Here we have 7 crystals that contain oxygen, and the table gives their band gaps as we calculate them with vdW-DF-cx in SIESTA 5.4.2. The structures we start from come out of an earlier relaxation with PBEsol, not with the method used here. We don't compute the mean atomic mass. It follows directly from the chemical formula.

| crystal | structure | mean atomic mass (u) | band gap (eV) |
|---|---|---|---|
| Li2Mn3CuO8 | R3m | 26.4 | 0.000 |
| TaVO5 | P2_1/m | 44.6 | 1.524 |
| BaTiO3 | cubic perovskite | 46.6 | 1.776 |
| SnO2 | P4_2/nmc | 50.2 | 0.895 |
| LiLa2TaO6 | P2_1/c | 56.2 | 3.913 |
| Ba3SiO5 | I4/mcm | 57.8 | 3.412 |
| Ba2Zr2Hf3O12 | R-3 | 62.3 | 4.362 |

Ba2Zr2Hf3O12 has the largest band gap in the table, 4.362 eV, and Li2Mn3CuO8 has the smallest, 0.000 eV. When the mean atomic mass goes up, the band gap mostly goes up with it.

Take SnO2 and TaVO5. The mean atomic mass of SnO2 is higher, 50.2 u against 44.6 u, but its band gap, 0.895 eV, is smaller than that of TaVO5, 1.524 eV. Among these crystals, 3 contain barium. Their band gap averages 3.183 eV, compared with 1.583 eV for the others.